For 8 crystals of two elements, the band gaps were calculated with GLLB-SC, using GPAW 26.7.0. The results are given in the table below. The crystal structures had been relaxed with PBEsol before these calculations were run. The mean atomic mass is taken from the formula of each crystal and was not calculated.

| crystal | structure | mean atomic mass (u) | band gap (eV) |
|---|---|---|---|
| GeS | R3m | 52 | 0.4 |
| CaC2 | I4/mmm | 21 | 2.9 |
| CdCl2 | Pnnm | 61 | 4.8 |
| TiO2 | P4_2/nmc | 27 | 4.5 |
| AgBr | wurtzite | 94 | 2.5 |
| Na2Te | antifluorite | 58 | 4.5 |
| AgP2 | P2_1/c | 57 | 1.2 |
| RuSi | P2_13 | 65 | 0.3 |

Knowing the band gap of a crystal in this table says little about its mean atomic mass. The largest band gap in the table belongs to CdCl2 (4.8 eV), and the smallest belongs to RuSi (0.3 eV).